Change in volume per atom and distance to the site's neighbours of point defects in crystals that contain gallium

The table below lists the change in volume per atom and distance to the site's neighbours of 11 point defects in crystals that contain gallium, all calculated with PET-OMat-S in UPET.

```
crystal       crystal structure                                           defect  change in volume (%)  mean distance to neighbours (Å)
ScZrGa2Ge2                 Amm2                       Mn-doped, cell of 36 atoms                  −1.1                             2.92
AlGaIn2O6                    R3                                         12.5% Zn                  −0.7                             2.19
LaGa2Pt3                 P6/mmm                                           25% Al                  −0.3                             2.59
Ga2InN3                    P3m1                       Sn-doped, cell of 36 atoms                  −0.2                             2.06
Zr5Ga2C3                   R-3m                       Hf-doped, cell of 30 atoms                  −0.2                             2.37
GaCuSe2                   I-42d  25% As, +1.2% biaxial strain in the (001) plane                  −0.2                             2.41
AlGa4InAs6                   Cm                       Ge-doped, cell of 36 atoms                   0.1                             2.47
GaInS3                      R32                       As-doped, cell of 30 atoms                   1.6                             2.65
GaMo3                     Pm-3n                       Pb-doped, cell of 32 atoms                   1.8                             2.86
Al2Ga5Sb4As3                R3m                                           25% Te                   2.1                             2.83
AlGa2AsN2                  P3m1                                            25% O                  12.4                             2.16
```

Mn-doped ScZrGa2Ge2 gave the largest distance to the site's neighbours of all the crystals listed (2.92 Å), and Sn-doped Ga2InN3 gave the smallest distance to the site's neighbours (2.06 Å). Within this set, knowing the change in volume per atom of a crystal said little about its distance to the site's neighbours.